This table holds calculated ionisation energy and band gap for 7 films that contain strontium. The method is LDA, and the program is GPAW. Structural relaxation used a different method, PBEsol.

| crystal | crystal structure | film | ionisation energy (eV) | band gap (eV) |
|---|---|---|---|---|
| SrZnCdAs2(11-20) | P3m1 | 8.6 Å | 4.154 | 0.5 |
| SrSb2O6(10-11) | P-31m | 3.5 Å | 6.643 | 1.8 |
| SrF2(010) | Pnma | 3.8 Å | 8.803 | 6.9 |
| BaSrTe2(110) | – | 10 Å, Sr at the surface | 4.544 | 1.5 |
| BaSrPI(11-20) | R3m | 9.2 Å | 3.481 | 1.2 |
| SrSnS3(010) | Pnma | 3.9 Å | 6.694 | 2.4 |
| BaSrI2F2(010) | P2_1/m | 9.1 Å | 6.138 | 4.0 |

A larger band gap tends to go with a higher ionisation energy. Compare BaSrPI(11-20) with SrZnCdAs2(11-20). With 1.2 eV, BaSrPI(11-20) has the larger band gap (against 0.5 eV), yet its ionisation energy of 3.481 eV is lower than the 4.154 eV of SrZnCdAs2(11-20).